Density and lattice parameter a of crystals of space group Pmn2_1 that contain arsenic

Below are 6 crystals of space group Pmn2_1 that contain arsenic with their density and lattice parameter a, all computed with PBEsol using CP2K.

\begin{tabular}{lrr}
\hline
crystal & density (g/cm³) & a (Å) \\
\hline
In2SbAs & 5.5 & 4.5054 \\
In2AsP & 5.1 & 4.2402 \\
AlInAs2 & 4.7 & 4.1916 \\
AlSbAs2 & 4.5 & 4.0055 \\
Al2AsP & 3.0 & 3.9549 \\
Ga2AsP & 4.7 & 3.9275 \\
\hline
\end{tabular}

Of all entries, In2SbAs reaches the largest lattice parameter a, 4.5054 Å, while Ga2AsP has the smallest lattice parameter a, 3.9275 Å. In this table, a larger lattice parameter a usually comes with a higher density. An exception: AlSbAs2 has a larger lattice parameter a than Ga2AsP (4.0055 Å against 3.9275 Å), yet its density is lower (4.5 g/cm³ against 4.7 g/cm³).